The table below holds density and effective hole mass for 11 crystals that contain oxygen. All values were calculated with r2SCAN using VASP 6.6.1.

```
crystal              density (g/cm³)  hole mass (mₑ)
Sr4MgCdSi4O14 (P-4)            3.966            2.85
MgNbVO6 (Cm)                   4.181            2.06
YScGa2O6 (P-3m1)               5.226            1.19
TaAgO3 (Fd-3m)                 7.883            1.13
Mg4Cd3O7 (Imm2)                4.767            1.50
ZrPb2O6 (P-3m1)                9.145            2.11
YSc3ZrHfO10 (Cm)               4.837            1.76
NaInO2 (I-42d)                 4.569            1.00
Zr2Pb3O7 (I4/mmm)              8.356            0.57
AgNbO3 (R-3)                   6.124            2.28
AlGaO3 (R32)                   5.284            1.52
```

ZrPb2O6 has the highest density in the table, 9.145 g/cm³. Sr4MgCdSi4O14 has the lowest, 3.966 g/cm³. Checked effective hole mass against density: no clear connection in these data. Crystals that contain zirconium: 3, mean density 7.446 g/cm³. All others: mean 5.250 g/cm³.